The table lists 11 films with (001) faces that contain oxygen. For each, it gives the surface energy, minimum direct gap and electron affinity. All values were calculated with PBEsol in VASP.

| crystal | crystal structure | film | surface energy (J/m²) | minimum direct gap (eV) | electron affinity (eV) |
|---|---|---|---|---|---|
| Ti2GeO6(001) | C2 | 11.9 Å | 1.56 | 3.4 | 3.6 |
| HfTiO4(001) | C2/m | 7.2 Å | 0.88 | 3.4 | 4.1 |
| ZrTiO4(001) | C2/m | 7.2 Å | 1.37 | 3.1 | 3.3 |
| SiGeO4(001) | P2_1 | 14.1 Å | 1.58 | 2.9 | 5.2 |
| MgZnO2(001) | I4_1/amd | 6.4 Å | 0.86 | 2.7 | 3.2 |
| Mg5Zn2O7(001) | C2/m | 13.2 Å | 1.50 | 2.7 | 2.5 |
| LiGaO2(001) | P4_12_12 | 9.6 Å | 1.44 | 2.7 | 3.7 |
| NbGaO4(001) | P2/c | 7.4 Å | 1.38 | 2.6 | 4.2 |
| CsSbO2(001) | C2/c | 7.1 Å | 0.28 | 2.5 | 1.9 |
| SiO2(001) | C2/c | 10.3 Å | 2.20 | 1.9 | 4.8 |
| AgReO4(001) | I4_1/a | 5.7 Å | 0.20 | 1.9 | 5.3 |

Sort the crystals by surface energy. The electron affinity then shows no clear order. A similar surface energy does not mean a similar electron affinity. Ti2GeO6(001) has 1.56 J/m² and SiGeO4(001) has 1.58 J/m². Yet their electron affinity values are 3.6 eV and 5.2 eV.